# Computed volume per atom and density for crystals that contain tellurium

For 12 crystals that contain tellurium, the table gives the volume per atom and density as calculated with PBE in VASP 6.6.1.

```
crystal	volume per atom (Å³)	density (g/cm³)
Cd3Te2 (P4/mbm)	33.3	5.90
CdTeSe3 (R-3m)	28.6	5.53
Ti4Bi2Te (P6/mmm)	26.6	6.56
Ti2SnTe2 (I4/mmm)	22.7	6.86
Si3Bi2TeSe2 (P3m1)	26.4	6.20
WTe3Cl2 (P4/mmm)	46.7	3.78
CdTe (CsCl type)	27.2	7.33
Si2BiTe5 (P3m1)	29.4	6.37
CdTe2 (Pnnm)	33.1	6.14
Sr2Be2Te3 (P-6m2)	36.0	3.79
NbMo3Te2 (P4/mmm)	24.2	7.28
Zr2NbTe4 (F-43m)	39.0	4.79
```

- At the extremes of density stand CdTe with 7.33 g/cm³ and WTe3Cl2 with 3.78 g/cm³.
- A higher density mostly goes with a smaller volume per atom.
- The tendency does not hold for CdTe and Ti2SnTe2: the density of CdTe is higher (7.33 g/cm³ against 6.86 g/cm³), but its volume per atom, 27.2 Å³, is larger than that of Ti2SnTe2, 22.7 Å³.
- The higher density of CdTe compared with Ti2SnTe2, despite more volume per atom, follows from its heavier atoms, 120 u on average against 94 u. Density being mean atomic mass divided by volume per atom, the mass difference prevails.
- The density hardly separates WTe3Cl2 from Sr2Be2Te3, at 3.78 g/cm³ and 3.79 g/cm³, while the volume per atom does, at 46.7 Å³ and 36.0 Å³.